## Calculated Debye temperature, bulk modulus and maximum zone-centre phonon frequency without LO shift of crystals that contain silver

Listed below are the Debye temperature, bulk modulus and maximum zone-centre phonon frequency without LO shift of 9 crystals that contain silver, each computed at the PBEsol level with VASP.

```
crystal     structure  elastic Debye temperature (K)  bulk modulus (GPa)  max. phonon at Γ, no LO shift (cm⁻¹)
KAg2Cl3          Immm                         142.13                35.4                                 223.1
InAg             C2/m                         136.57                68.8                                 160.9
TaAgO3           R-3c                         404.68               198.7                                 903.3
AlAg          WC type                         302.60               106.2                                 261.8
Zn2AgBO4        I-42m                         413.52               162.8                                 872.1
Cu3AgCl4        P-43m                         135.87                56.0                                 244.0
ZnInAgTe3          Cm                         178.38                47.5                                 189.3
Rb2AgBiCl6      Fm-3m                         165.04                30.3                                 281.9
LiAgGe       P6_3/mmc                         244.66                68.8                                 360.4
```

- When the crystals were compared pairwise, the one with the higher Debye temperature usually also had the higher maximum zone-centre phonon frequency without LO shift.
- Compared with Cu3AgCl4, ZnInAgTe3 had a higher Debye temperature (178.38 K against 135.87 K) but a lower maximum zone-centre phonon frequency without LO shift (189.3 cm⁻¹ against 244.0 cm⁻¹), contrary to the trend.
- Among these crystals, the Debye temperature reached its maximum of 413.52 K for Zn2AgBO4 and its minimum of 135.87 K for Cu3AgCl4.
- The 3 crystals that contain chlorine had a mean Debye temperature of 147.68 K, compared with 280.07 K for the remainder.